# Calculated formation energy and band gap of crystals of space group Cmcm that contain oxygen

In the table that follows, 15 crystals of space group Cmcm that contain oxygen are listed together with their formation energy and band gap, as calculated with LDA in CP2K.

| crystal | formation energy (eV/atom) | band gap (eV) |
|---|---|---|
| MgZr2O5 | -3.509 | 4.384 |
| ZrAl2O5 | -3.436 | 4.736 |
| TiAl2O5 | -3.369 | 2.976 |
| MgTi2O5 | -3.293 | 2.844 |
| Al2O3 | -3.125 | 4.761 |
| VCrO4 | -2.453 | 0.217 |
| CrPO4 | -2.360 | 0.608 |
| BiPO4 | -2.095 | 3.564 |
| VCdO3 | -2.002 | 0.000 |
| CaCo2O4 | -1.822 | 0.000 |
| CdAgPO4 | -1.683 | 0.908 |
| MgCo2O4 | -1.679 | 0.343 |
| CrNiO4 | -1.653 | 0.000 |
| CrAsO4 | -1.649 | 0.000 |
| Sn3SO6 | -1.450 | 2.344 |

In general, a larger band gap is accompanied by a lower formation energy, although the relation is not strict. An exception is provided by Sn3SO6 and VCdO3. The band gap is larger for Sn3SO6, at 2.344 eV compared with 0.000 eV, yet the formation energy of Sn3SO6 is higher, at -1.450 eV/atom compared with -2.002 eV/atom. Of the crystals listed, 3 contain aluminium. Their mean band gap is 4.158 eV, against 1.268 eV for the others.